Entries: 8 crystals that contain cadmium. Columns: band gap, formation energy, volume per atom and effective electron mass, as calculated with PBEsol in VASP 6.6.1.

\begin{tabular}{lrrrr}
\hline
crystal & band gap (eV) & formation energy (eV/atom) & volume per atom (Å³) & electron mass (mₑ) \\
\hline
MgGa3InCdO8 (R3m) & 1.90 & -1.91 & 11.583 & 0.2 \\
ZnCd3Sn2O8 (Pm) & 0.47 & -1.43 & 12.279 & 0.1 \\
Hf4ZnCdO10 (Amm2) & 3.56 & -3.01 & 13.684 & 0.5 \\
Cs3CdPb2F9 (P-3m1) & 3.60 & -2.49 & 20.663 & 0.7 \\
Zn4CdSe5 (I-4m2) & 0.99 & -0.64 & 23.489 & 0.1 \\
Li2CdSiSe4 (I-4) & 2.38 & -0.80 & 23.889 & 0.3 \\
Cs2CdPbBrCl5 (Pmmm) & 1.01 & -1.50 & 32.635 & 0.3 \\
Cs2CdPbBr3Cl3 (Pmmm) & 0.88 & -1.46 & 34.252 & 0.3 \\
\hline
\end{tabular}

Averaged over the 3 crystals that contain lead, the effective electron mass is 0.4 mₑ, against 0.2 mₑ for the remaining ones. Crystals with a larger band gap mostly have a larger effective electron mass. The comparison between MgGa3InCdO8 and Cs2CdPbBr3Cl3 breaks the pattern. The band gap is 1.90 eV for MgGa3InCdO8 and 0.88 eV for Cs2CdPbBr3Cl3, but the effective electron mass of MgGa3InCdO8, 0.2 mₑ, is smaller than the 0.3 mₑ found for Cs2CdPbBr3Cl3.